## Calculated lattice parameter a, lattice parameter b and band gap for crystals of space group P2/c

We calculate the lattice parameter a, lattice parameter b and band gap of 10 crystals of space group P2/c with r2SCAN+rVV10, running the unnamed code, and collect the results in this table.

```
crystal,a (Å),b (Å),band gap (eV)
TaGaO4,4.584,5.558,4.1
ZnMoO4,4.660,5.708,2.5
MgWO4,4.668,5.666,3.8
MnWO4,4.767,5.723,1.3
TaInO4,4.832,5.778,4.3
YTaO4,5.104,5.427,4.6
LaTaO4,5.309,5.686,4.4
SnSiO3,5.324,4.730,2.7
NiWSe4,5.418,6.935,0.0
HfCl4,6.283,7.313,4.3
```

At 4.6 eV, the band gap of YTaO4 is the largest in the table. NiWSe4 sits at the other end with 0.0 eV. The lattice parameter b and the band gap show no clear relation in this table.

The mean band gap is 1.7 eV among the 3 crystals that contain tungsten and 3.8 eV among the others. The lattice parameter b hardly separates MnWO4 (5.723 Å) from TaInO4 (5.778 Å), yet their band gaps differ clearly, at 1.3 eV and 4.3 eV.